Sheets that contain tungsten: calculated mean nearest-neighbour distance and work function

Listed below are 13 sheets that contain tungsten with their mean nearest-neighbour distance and work function, all calculated with r2SCAN+D3(BJ) in VASP.

| crystal | form | mean nearest-neighbour distance (Å) | work function (eV) |
|---|---|---|---|
| ReW2S6 | 2 layers | 2.391 | 4.03 |
| ReWMo2S8 | 2 layers | 2.392 | 4.20 |
| ReWMoS6 | single layer | 2.383 | 4.32 |
| ReWS4 | single layer | 2.387 | 4.38 |
| WTe2 | single layer | 2.744 | 4.61 |
| NbWTe4 | single layer | 2.741 | 5.08 |
| NbWSe4 | 2 layers | 2.543 | 5.53 |
| HfWSe4 | 2 layers | 2.572 | 5.79 |
| NbW3S8 | single layer | 2.413 | 5.92 |
| VWMoS6 | 2 layers | 2.370 | 5.93 |
| VWS4 | single layer | 2.362 | 5.97 |
| NbWS4 | single layer | 2.419 | 6.05 |
| W2N3 | 2 layers | 2.051 | 7.21 |

Sorted by mean nearest-neighbour distance, the crystals fall in no recognizable order of work function. WTe2 has the largest mean nearest-neighbour distance in the table, at 2.744 Å, and W2N3 the smallest, at 2.051 Å. For ReWMo2S8 and NbW3S8, the mean nearest-neighbour distance hardly differs (2.392 Å against 2.413 Å), while the work function does (4.20 eV against 5.92 eV).